### Crystals of space group R-3m, minimum direct gap, lattice parameter a and maximum zone-centre phonon frequency without LO shift from calculation

The table lists the minimum direct gap, lattice parameter a and maximum zone-centre phonon frequency without LO shift of 7 crystals of space group R-3m, calculated with PBEsol+D3(BJ) in SIESTA.

```
crystal   minimum direct gap (eV)  a (Å)  max. phonon at Γ, no LO shift (cm⁻¹)
LaAgF4                        2.4   4.14                                 409.7
BaCdC2O6                      2.7   5.12                                1429.3
Mg2SeS                        2.8   3.74                                 363.7
BaZnC2O6                      3.2   5.01                                1433.7
MgI2                          3.5   4.07                                 287.4
BaCaC2O6                      4.3   5.18                                1475.3
RbLaF4                        6.5   4.19                                 432.1
```

A larger lattice parameter a is mostly accompanied by a higher maximum zone-centre phonon frequency without LO shift. BaCdC2O6 deviates from this trend: its lattice parameter a (5.12 Å) exceeds that of BaZnC2O6 (5.01 Å), yet its maximum zone-centre phonon frequency without LO shift (1429.3 cm⁻¹) is lower than that of BaZnC2O6 (1433.7 cm⁻¹). For the subset of 3 crystals that contain oxygen, the mean maximum zone-centre phonon frequency without LO shift is 1446.1 cm⁻¹. For the remaining crystals it is 373.2 cm⁻¹. The maximum zone-centre phonon frequency without LO shift ranges from 287.4 cm⁻¹ for MgI2 to 1475.3 cm⁻¹ for BaCaC2O6.